**Calculated degree of spin polarisation near the Fermi level, maximum atomic spin moment and formation energy of crystals that contain germanium**

Below are the degree of spin polarisation near the Fermi level, maximum atomic spin moment and formation energy for 8 crystals that contain germanium. I obtained every value from AM05 calculations run in VASP.

| crystal | degree of spin polarisation (%) | max. spin moment of an atom (μB) | formation energy (eV/atom) |
|---|---|---|---|
| Co2SiGe (P4/mmm) | 6.0 | 0.4 | -0.380 |
| VGeSnC (P3m1) | 13.0 | 1.1 | 0.719 |
| Mn3Ge (Cu3Au type) | 62.8 | 1.7 | -0.071 |
| Mn2CoRuGe2 (P-6m2) | 1.8 | 2.5 | -0.162 |
| Mn2ZnCoGe2 (P-6m2) | 4.5 | 2.6 | -0.029 |
| Fe2CoGe (F-43m) | 23.1 | 2.6 | -0.216 |
| Mn2CoRhGe2 (P-6m2) | 16.6 | 2.8 | -0.264 |
| MnFeAgGe (F-43m) | 14.5 | 3.2 | 0.263 |

In this table, the formation energy and the maximum atomic spin moment show no clear connection. VGeSnC comes out with the highest formation energy in the table, 0.719 eV/atom, while the lowest formation energy, -0.380 eV/atom, belongs to Co2SiGe. For the 5 entries that contain cobalt, I get a mean formation energy of -0.210 eV/atom. The other crystals give a mean of 0.304 eV/atom.